## Crystals of space group Cm and their volume per atom, longitudinal speed of sound and Poisson's ratio

The table lists the volume per atom, longitudinal speed of sound and Poisson's ratio of 15 crystals of space group Cm. All values were calculated with MACE-MPA-0 in MACE.

```json
[
  {"crystal": "VMn3Al2B4", "volume per atom (Å³)": 9.3, "longitudinal speed of sound (km/s)": 8.62, "Poisson's ratio": 0.239},
  {"crystal": "Al2SiGeO7", "volume per atom (Å³)": 10.8, "longitudinal speed of sound (km/s)": 8.44, "Poisson's ratio": 0.289},
  {"crystal": "MgZn2CuO4", "volume per atom (Å³)": 12.2, "longitudinal speed of sound (km/s)": 5.85, "Poisson's ratio": 0.374},
  {"crystal": "CdCu5O6", "volume per atom (Å³)": 12.3, "longitudinal speed of sound (km/s)": 3.69, "Poisson's ratio": 0.307},
  {"crystal": "Y3ScGaInN6", "volume per atom (Å³)": 13.1, "longitudinal speed of sound (km/s)": 5.75, "Poisson's ratio": 0.283},
  {"crystal": "MgZn2CdO4", "volume per atom (Å³)": 13.4, "longitudinal speed of sound (km/s)": 5.36, "Poisson's ratio": 0.369},
  {"crystal": "Co2NiRuSi8", "volume per atom (Å³)": 13.6, "longitudinal speed of sound (km/s)": 6.58, "Poisson's ratio": 0.399},
  {"crystal": "FeCoPd2", "volume per atom (Å³)": 13.8, "longitudinal speed of sound (km/s)": 4.88, "Poisson's ratio": 0.340},
  {"crystal": "ZrTa3Nb2N3", "volume per atom (Å³)": 14.0, "longitudinal speed of sound (km/s)": 5.85, "Poisson's ratio": 0.338},
  {"crystal": "Si2GeSnC", "volume per atom (Å³)": 18.4, "longitudinal speed of sound (km/s)": 4.84, "Poisson's ratio": 0.325},
  {"crystal": "Si7Ge8Sn", "volume per atom (Å³)": 22.5, "longitudinal speed of sound (km/s)": 5.40, "Poisson's ratio": 0.275},
  {"crystal": "Zn4Cd2Se3S3", "volume per atom (Å³)": 23.8, "longitudinal speed of sound (km/s)": 4.19, "Poisson's ratio": 0.320},
  {"crystal": "Si2Ge2Sn", "volume per atom (Å³)": 24.0, "longitudinal speed of sound (km/s)": 4.92, "Poisson's ratio": 0.304},
  {"crystal": "KTlAg6Se4", "volume per atom (Å³)": 25.1, "longitudinal speed of sound (km/s)": 2.40, "Poisson's ratio": 0.362},
  {"crystal": "CdCu2SiTe3Se", "volume per atom (Å³)": 27.5, "longitudinal speed of sound (km/s)": 3.64, "Poisson's ratio": 0.323}
]
```

- The longitudinal speed of sound ranges from 2.40 km/s for KTlAg6Se4 to 8.62 km/s for VMn3Al2B4.
- Crystals with a larger volume per atom mostly have a lower longitudinal speed of sound.
- Compare Si7Ge8Sn with CdCu5O6. Si7Ge8Sn has a volume per atom of 22.5 Å³, CdCu5O6 one of 12.3 Å³. Still, Si7Ge8Sn has a higher longitudinal speed of sound, with 5.40 km/s against 3.69 km/s.
- The mean longitudinal speed of sound is 3.41 km/s for the 3 crystals that contain selenium. It is 5.85 km/s for the others.